The following table covers 12 crystals that contain tantalum. It shows their calculated density, density of states near the Fermi level and mean nearest-neighbour distance, obtained with rev-vdW-DF2 in VASP. The mean atomic mass is not a calculated result. It follows directly from the formula of each crystal.

```
crystal             mean atomic mass (u)  density (g/cm³)  DOS within 0.2 eV of the Fermi level (states/eV per atom)  mean nearest-neighbour distance (Å)
TaMoO4 (Pm)                        56.82             7.89                                                      0.309                                2.053
Ta2WN3 (R32)                       97.96            15.33                                                      0.366                                2.214
TaPtS4 (P2/m)                      84.05             7.07                                                      0.556                                2.436
TaWSeS3 (P3m1)                     89.99             7.75                                                      0.414                                2.467
TaNbS4 (P-6m2)                     67.02             5.72                                                      0.854                                2.477
TaPtSnS6 (P3m1)                    76.34             6.22                                                      0.237                                2.486
Ta2SnSe4S2 (P3m1)                  95.62             6.91                                                      0.561                                2.611
TaTeS (P-6m2)                     113.54             8.39                                                      1.160                                2.650
TaMoTe3S (P3m1)                   115.29             7.90                                                      0.616                                2.660
TaPtTe4 (P2/m)                    147.74             9.02                                                      0.621                                2.749
ZrTaTe2Se2 (P-6m2)                114.22             7.41                                                      0.827                                2.765
TaBiTe4 (P-6m2)                   150.05             8.31                                                      0.896                                2.979
```

On the whole, a higher density of states near the Fermi level goes with a larger mean nearest-neighbour distance in this table. A few crystals may not follow this. The tendency does not hold everywhere. Take TaPtS4 and TaPtSnS6. The density of states near the Fermi level of TaPtS4 is 0.556 states/eV per atom and that of TaPtSnS6 is 0.237 states/eV per atom, so TaPtS4 has the higher density of states near the Fermi level. Even so, the mean nearest-neighbour distance of TaPtS4 is smaller than that of TaPtSnS6, 2.436 Å compared with 2.486 Å.

Calculations of this kind do not show whether all of these crystals can be made. Some of them exist only on paper.